**Table: mean nearest-neighbour distance and density of states near the Fermi level for crystals of space group Fm-3m**

The table lists the mean nearest-neighbour distance and density of states near the Fermi level of 8 crystals of space group Fm-3m, calculated with PBE+D3 in CP2K. The mean atomic mass is not a calculated result. It follows directly from the formula.

```
crystal  mean nearest-neighbour distance (Å)  DOS within 0.2 eV of the Fermi level (states/eV per atom)  mean atomic mass (u)
Li3Pb                                   2.88                                                      0.300                    57
Li3Au                                   2.64                                                      0.304                    54
Li3Ag                                   2.72                                                      0.355                    32
Li3Ga                                   2.71                                                      0.382                    23
Li3In                                   2.85                                                      0.389                    34
Li3Cd                                   2.83                                                      0.433                    33
Li3Zn                                   2.74                                                      0.435                    22
Li3Mg                                   2.95                                                      0.504                    11
```

The density of states near the Fermi level and the mean atomic mass tend to move in opposite directions in this table. A crystal with a higher density of states near the Fermi level will most often have a lower mean atomic mass. A few may break the pattern. Not every pair follows the trend. For Li3In the density of states near the Fermi level is 0.389 states/eV per atom and the mean atomic mass is 34 u. For Li3Ag they are 0.355 states/eV per atom and 32 u. So Li3In has the higher density of states near the Fermi level, but its mean atomic mass is higher. Li3Cd and Li3Ga likewise go against the tendency. With 0.433 states/eV per atom, Li3Cd has a higher density of states near the Fermi level than Li3Ga, which has 0.382 states/eV per atom. But the mean atomic mass of Li3Cd is higher: 33 u, compared with 23 u for Li3Ga. Which crystal has the highest density of states near the Fermi level? It is Li3Mg, at 0.504 states/eV per atom. The lowest belongs to Li3Pb, at 0.300 states/eV per atom.